Films with (100) faces, surface energy and mean nearest-neighbour distance

For 17 films with (100) faces I calculated the surface energy and mean nearest-neighbour distance with CHGNet 0.3.0, running the calculations in the chgnet package. The table lists the results.

| crystal | crystal structure | film | surface energy (J/m²) | mean nearest-neighbour distance (Å) |
|---|---|---|---|---|
| Ga2O3(100) | C2/m | 17.9 Å | 0.26 | 1.8826 |
| SrCu2O3(100) | Cmmm | 8.0 Å | 0.53 | 1.9875 |
| ZrHfO4(100) | Cmmm | 6.8 Å | 0.70 | 2.0002 |
| SnO2(100) | rutile | 12.1 Å | 0.94 | 2.0647 |
| RuP2(100) | Pnnm | 12.8 Å | 1.09 | 2.2300 |
| CoSbS(100) | Pmn2_1 | 3.6 Å | 0.46 | 2.2630 |
| CeRuPO(100) | P4/nmm | 7.9 Å | 0.83 | 2.2913 |
| Zn2CdS3(100) | I-4m2 | 5.9 Å | 0.31 | 2.3479 |
| Zn4CdSe5(100) | I-4m2 | 4.0 Å | 0.18 | 2.4160 |
| TiSi(100) | Pnma | 6.5 Å | 1.59 | 2.4351 |
| MgCdHg3S5(100) | Imm2 | 8.3 Å | 0.17 | 2.4889 |
| TiSi2(100) | Fddd | 9.5 Å | 1.14 | 2.4997 |
| NiPt(100) | C2/m | 8.7 Å | 1.24 | 2.5637 |
| PrAg2Si2(100) | I4/mmm | 4.2 Å | 0.68 | 2.5827 |
| SrCu2Sb2(100) | P4/nmm | 6.8 Å | 0.34 | 2.7461 |
| Rb2SiI5Br(100) | I4mm | 11.8 Å | 0.03 | 2.8811 |
| Ag3Sn(100) | Pmmn | 9.6 Å | 0.29 | 2.9357 |

Of all the crystals here, Ag3Sn(100) has the largest mean nearest-neighbour distance (2.9357 Å) and Ga2O3(100) the smallest mean nearest-neighbour distance (1.8826 Å). Knowing the mean nearest-neighbour distance of a crystal in this table tells little about its surface energy. With mean nearest-neighbour distance values of 2.4160 Å and 2.4351 Å, Zn4CdSe5(100) and TiSi(100) are almost alike in this respect. Their surface energy values, 0.18 J/m² and 1.59 J/m², are not.